### A computational survey of band gap, volume per atom and lattice parameter c in crystals of space group Pbcn that contain oxygen

Here I report calculated band gap, volume per atom and lattice parameter c for 9 crystals of space group Pbcn that contain oxygen. All values come from PBEsol calculations carried out in Quantum ESPRESSO.

| crystal | band gap (eV) | volume per atom (Å³) | c (Å) |
|---|---|---|---|
| SiO2 | 5.7 | 7.716 | 4.4972 |
| Al2O3 | 5.5 | 8.400 | 4.9548 |
| CrO2 | 0.0 | 9.163 | 4.8185 |
| Ga2O3 | 2.4 | 9.464 | 5.1245 |
| TaAlO4 | 3.4 | 10.040 | 4.7672 |
| TiO2 | 2.7 | 10.153 | 4.8820 |
| NbO2 | 0.0 | 11.621 | 5.0989 |
| HfO2 | 4.7 | 12.078 | 5.1948 |
| PbO2 | 0.0 | 13.676 | 5.4734 |

The lattice parameter c ranges from 4.4972 Å for SiO2 to 5.4734 Å for PbO2. Crystals with a larger volume per atom tend to have a larger lattice parameter c as well. Compare TaAlO4 and Al2O3. The volume per atom of TaAlO4 is larger (10.040 Å³ against 8.400 Å³), but its lattice parameter c is smaller (4.7672 Å against 4.9548 Å), contrary to the tendency.